Debye temperature and lattice parameter a of crystals of the Cu3Au type

Using VASP with PBEsol, we computed the Debye temperature and lattice parameter a of 11 crystals of the Cu3Au type. The results are listed in the table.

\begin{tabular}{lrr}
\hline
crystal & elastic Debye temperature (K) & a (Å) \\
\hline
Ag3Pb & 165.9 & 4.25 \\
Au3Rh & 180.1 & 4.01 \\
CaCd3 & 198.2 & 4.56 \\
La3Sn & 204.6 & 4.95 \\
NbCd3 & 303.5 & 4.23 \\
Pt3Rh & 305.9 & 3.88 \\
Fe3Sb & 317.4 & 3.76 \\
MgZr3 & 329.6 & 4.42 \\
Ru3Sb & 341.7 & 3.90 \\
LiCu3 & 365.9 & 3.58 \\
Fe3Ag & 375.4 & 3.69 \\
\hline
\end{tabular}

Fe3Ag had the highest Debye temperature of all the crystals, 375.4 K, whereas the Debye temperature of Ag3Pb was the lowest, 165.9 K. I found that a larger lattice parameter a usually went together with a lower Debye temperature. The trend was broken by La3Sn and Ag3Pb: although the lattice parameter a of La3Sn (4.95 Å) was larger than that of Ag3Pb (4.25 Å), its Debye temperature (204.6 K) was higher than that of Ag3Pb (165.9 K). Ag3Pb (4.25 Å) and NbCd3 (4.23 Å) were nearly matched in lattice parameter a, but not in Debye temperature, where Ag3Pb had 165.9 K and NbCd3 had 303.5 K.